For 13 crystals that contain tin, the density of states near the Fermi level and volume per atom listed here come from calculations with LDA, carried out in GPAW. The mean atomic mass shown alongside follows from the formula alone and is not a calculated result.

```
crystal	DOS within 0.2 eV of the Fermi level (states/eV per atom)	volume per atom (Å³)	mean atomic mass (u)
Ni3Cu3Sn2 (Pmm2)	0.483	12.6	76
ZnAu2SnO4 (P-3m1)	0.602	13.4	80
V3Sn (Pm-3n)	1.471	14.3	68
Cu3Sn (P-6m2)	0.398	14.5	77
NiSn (CsCl type)	0.524	15.1	89
Pd3Sn (P-6m2)	0.730	16.1	109
Sc4CdSnC2 (P-6m2)	0.691	17.2	54
RhSn (NiAs type)	0.367	18.3	111
Ga3Au2Ir2Sn3 (Pm)	0.281	18.9	134
Au2PdSn (P-6m2)	0.470	19.8	155
Ge3Sn (P3m1)	0.175	24.9	84
GeSn (P-6m2)	0.051	27.6	96
Ge3Sn5 (P-43m)	0.057	29.1	101
```

Broadly speaking, a larger volume per atom goes hand in hand with a lower density of states near the Fermi level in this table. Not every crystal follows suit. Although Pd3Sn exceeds Ni3Cu3Sn2 in volume per atom, with 16.1 Å³ against 12.6 Å³, its density of states near the Fermi level of 0.730 states/eV per atom is higher than that of Ni3Cu3Sn2, which is 0.483 states/eV per atom. With a volume per atom of 14.3 Å³ for V3Sn and 14.5 Å³ for Cu3Sn, the two crystals are nearly matched, but their density of states near the Fermi level is not, at 1.471 states/eV per atom and 0.398 states/eV per atom.